### Calculated minimum optical phonon frequency, density, mean nearest-neighbour distance and maximum zone-centre phonon frequency without LO shift of crystals that contain fluorine

The table below lists the minimum optical phonon frequency, density, mean nearest-neighbour distance and maximum zone-centre phonon frequency without LO shift of 10 crystals that contain fluorine. All values were calculated with PBE+U in SIESTA 5.4.2.

| crystal | structure | min. optical phonon at Γ (cm⁻¹) | density (g/cm³) | mean nearest-neighbour distance (Å) | max. phonon at Γ, no LO shift (cm⁻¹) |
|---|---|---|---|---|---|
| HfNF | half-Heusler | 267 | 10.068 | 2.2459 | 531.5 |
| ZrNF | half-Heusler | 258 | 5.806 | 2.2597 | 500.8 |
| Cs2NaBiF6 | Fm-3m | -43 | 5.134 | 2.4940 | 451.6 |
| NiF2 | rutile | -62 | 4.673 | 2.0143 | 525.7 |
| Cs2NaFeF6 | Fm-3m | 79 | 4.487 | 2.2541 | 463.9 |
| Cs2LiFeF6 | P-3m1 | 42 | 4.078 | 2.2223 | 537.2 |
| MnF2 | rutile | -78 | 3.824 | 2.1121 | 475.5 |
| VF2 | rutile | 20 | 3.707 | 2.1206 | 459.3 |
| Na2LiFeF6 | P-3m1 | -141 | 2.834 | 2.0754 | 670.2 |
| K2LiFeF6 | P-3m1 | -28 | 2.826 | 2.1632 | 616.2 |

There is a tendency here: a larger mean nearest-neighbour distance usually goes along with a higher minimum optical phonon frequency. Here is one case that does not fit: the mean nearest-neighbour distance is 2.4940 Å for Cs2NaBiF6 and 2.2459 Å for HfNF, while the minimum optical phonon frequency is -43 cm⁻¹ for Cs2NaBiF6 and 267 cm⁻¹ for HfNF, so Cs2NaBiF6 has the lower minimum optical phonon frequency of the two. A quick word on reading this table: a negative phonon frequency here stands for an imaginary frequency. It tells us that the structure is not stable in this form.